Calculations with PBE+U in VASP yielded the band gap on the k-point mesh and volume per atom of 16 crystals of space group P-1, which are listed below. Zero stands for any gap under 0.1 eV.

```
crystal       gap on the k-point mesh (eV)  volume per atom (Å³)
Ca2Mn7F18                             3.71                 14.19
Sr2CrCuF10                            0.00                 16.72
Cs4FeGe2O7                            2.17                 23.47
NaLiV4O8                              1.01                 11.39
Sr2Mn7F18                             3.67                 14.42
Mn5Cu2Si4O14                          1.49                 12.34
Na3V2NiO6                             0.42                 10.76
Na4NiTeO6                             2.17                 11.95
CsRb2MnF6                             1.72                 20.88
Mn2SbO5                               0.00                 13.39
MnAg5F8                               0.84                 16.47
LiMnCu2F7                             0.27                 12.76
Na4VTeO6                              0.49                 12.33
Ba2Mn7F18                             3.70                 14.59
Rb4MnO4                               0.93                 21.95
SrV4O10                               1.71                 13.53
```

The series Ca2Mn7F18 3.71 eV, Sr2Mn7F18 3.67 eV, Ba2Mn7F18 3.70 eV shows no monotonic trend in the band gap on the k-point mesh down the group. A comparison of the volume per atom with the band gap on the k-point mesh reveals no clear trend for the crystals listed.